Crystals of four elements, density and mean nearest-neighbour distance from calculation

The table lists the calculated density and mean nearest-neighbour distance of 11 crystals of four elements, obtained with LDA in CP2K 2026.2. The mean atomic mass follows directly from the composition and is not a result of the calculations.

<table>
<tr><th>crystal</th><th>density (g/cm³)</th><th>mean nearest-neighbour distance (Å)</th><th>mean atomic mass (u)</th></tr>
<tr><td>CdHg6Te4Se3 (R3m)</td><td>7.81</td><td>2.711</td><td>147</td></tr>
<tr><td>Cu2HgSiTe4 (I-4)</td><td>6.63</td><td>2.564</td><td>108</td></tr>
<tr><td>GaInGe2Te5 (P3m1)</td><td>6.66</td><td>2.841</td><td>108</td></tr>
<tr><td>GaInTeSe (P4_2/mcm)</td><td>6.27</td><td>2.706</td><td>98</td></tr>
<tr><td>AlGa4InSb6 (Cm)</td><td>5.52</td><td>2.635</td><td>96</td></tr>
<tr><td>GaCuTeS (Cc)</td><td>5.58</td><td>2.336</td><td>73</td></tr>
<tr><td>Al2GaIn9N12 (P31m)</td><td>6.52</td><td>2.043</td><td>55</td></tr>
<tr><td>Rb2Ca2BrCl5 (Cmmm)</td><td>2.85</td><td>2.806</td><td>51</td></tr>
<tr><td>Al2InBP4 (P3m1)</td><td>3.32</td><td>2.234</td><td>38</td></tr>
<tr><td>YSc3Al3N7 (R3m)</td><td>4.72</td><td>2.140</td><td>29</td></tr>
<tr><td>YScB2O6 (R-3)</td><td>3.98</td><td>1.535</td><td>25</td></tr>
</table>

Rb2Ca2BrCl5 has the lowest density (2.85 g/cm³), and CdHg6Te4Se3 the highest (7.81 g/cm³). The density broadly follows the mean atomic mass: crystals whose mean atomic mass is higher mostly have a higher density. The tendency does not hold for AlGa4InSb6 and Al2GaIn9N12: the mean atomic mass of AlGa4InSb6 is higher (96 u against 55 u), while its density is lower (5.52 g/cm³ against 6.52 g/cm³). AlGa4InSb6 is less dense than Al2GaIn9N12 despite its heavier atoms, because they take up more room, with a volume per atom of 28.843 Å³ against 14.072 Å³. For the 5 crystals that contain tellurium, the mean density is 6.59 g/cm³, against 4.48 g/cm³ for the others.

As a rule, LDA slightly underestimates volumes and thus slightly overestimates densities.